### Calculated values of mean nearest-neighbour distance and density of states near the Fermi level for crystals of space group P6_3/mmc

Calculations with r2SCAN, performed in VASP, yield the mean nearest-neighbour distance and density of states near the Fermi level of the 11 crystals of space group P6_3/mmc listed below. No calculation enters the mean atomic mass, which is given by the formula of each crystal.

\begin{tabular}{lrrr}
\hline
crystal & mean nearest-neighbour distance (Å) & mean atomic mass (u) & DOS within 0.2 eV of the Fermi level (states/eV per atom) \\
\hline
Hf3Pt & 2.90 & 183 & 0.9 \\
CaGa2 & 2.76 & 60 & 0.1 \\
V2AlC & 2.19 & 35 & 0.5 \\
CrGe & 2.42 & 62 & 0.6 \\
ZrC & 2.24 & 52 & 0.1 \\
Mo2AlN & 2.32 & 58 & 0.7 \\
Ru3Ge & 2.64 & 94 & 1.4 \\
Ta2AlC & 2.35 & 100 & 0.3 \\
Ba3Ca & 4.33 & 113 & 1.7 \\
ScSn3 & 3.12 & 100 & 0.6 \\
ZnReN2 & 2.16 & 70 & 0.3 \\
\hline
\end{tabular}

With respect to the mean nearest-neighbour distance, the extremes are Ba3Ca at 4.33 Å and ZnReN2 at 2.16 Å. A larger mean nearest-neighbour distance goes, as a rule, with a higher mean atomic mass. The tendency does not hold for CaGa2 and Ta2AlC. With a mean nearest-neighbour distance of 2.76 Å, CaGa2 exceeds Ta2AlC (2.35 Å), but the mean atomic mass of CaGa2, 60 u, is lower than that of Ta2AlC, 100 u. A further exception is Mo2AlN, whose mean nearest-neighbour distance of 2.32 Å is larger than the 2.16 Å of ZnReN2, while its mean atomic mass of 58 u is lower than that of ZnReN2 (70 u).